### A computational survey of work function and density of states near the Fermi level in films that contain silver

This table lists 7 films that contain silver together with their work function and density of states near the Fermi level, each computed with WC as implemented in SIESTA. Prior to these calculations, all structures were relaxed using PBEsol.

| crystal | crystal structure | film | work function (eV) | DOS within 0.2 eV of the Fermi level (states/eV per atom) |
|---|---|---|---|---|
| AlAg(11-20) | R-3m | 8.8 Å | 4.279 | 0.406 |
| Ni3Cu4Ag2(010) | – | 11 Å, Ag at the surface | 4.690 | 0.744 |
| AgAuPt2(010) | C2/m | 7.0 Å | 4.653 | 0.741 |
| CoAg(11-20) | WC type | 8.0 Å | 4.057 | 1.063 |
| ScAg(110) | CsCl type | 12.0 Å | 3.129 | 0.932 |
| AgAu2(010) | Immm | 8.2 Å | 4.795 | 0.275 |
| TiAl5AgW2(010) | Fmm2 | 6.7 Å | 4.256 | 0.834 |

A larger work function is, for the most part, accompanied by a lower density of states near the Fermi level. Ni3Cu4Ag2(010) and AlAg(11-20) run counter to this tendency. The work function of Ni3Cu4Ag2(010) (4.690 eV) exceeds that of AlAg(11-20) (4.279 eV), whereas the density of states near the Fermi level of Ni3Cu4Ag2(010) (0.744 states/eV per atom) is higher than that of AlAg(11-20) (0.406 states/eV per atom). The highest density of states near the Fermi level in the table belongs to CoAg(11-20) (1.063 states/eV per atom), and the lowest to AgAu2(010) (0.275 states/eV per atom). For AlAg(11-20) and TiAl5AgW2(010), the work function differs only slightly (4.279 eV versus 4.256 eV), while the density of states near the Fermi level differs clearly (0.406 states/eV per atom versus 0.834 states/eV per atom).